# Exercise: formation energies for a set of crystals of space group Pm that contain tin

The formation energies of 7 crystals of space group Pm that contain tin appear in the table that follows. They come from calculations with r2SCAN, carried out in GPAW. The mean atomic mass column is obtained from the formula alone, not from the computed results.

```
crystal      formation energy (eV/atom)  mean atomic mass (u)
Si5GeSnC5                         0.204                 32.65
Si5GeSn2                          0.144                 56.31
Si5Sn3                            0.117                 62.07
SiGe3Sn6                          0.070                 95.82
InCuAg4Sn2                        0.079                105.91
NiAg11Sn3Sb                       0.058                107.70
In4Au4Sn3Sb                      -0.168                143.75
```

At one end of the range of formation energies stands Si5GeSnC5, with 0.204 eV/atom. At the other end is In4Au4Sn3Sb, with -0.168 eV/atom. As a general tendency, where the formation energy is higher, the mean atomic mass is lower. Compare InCuAg4Sn2 with SiGe3Sn6. The formation energy of InCuAg4Sn2 is higher (0.079 eV/atom against 0.070 eV/atom), while its mean atomic mass is higher (105.91 u against 95.82 u).

Calculations of this kind do not show whether all of these crystals can be made, and some of them exist only on paper.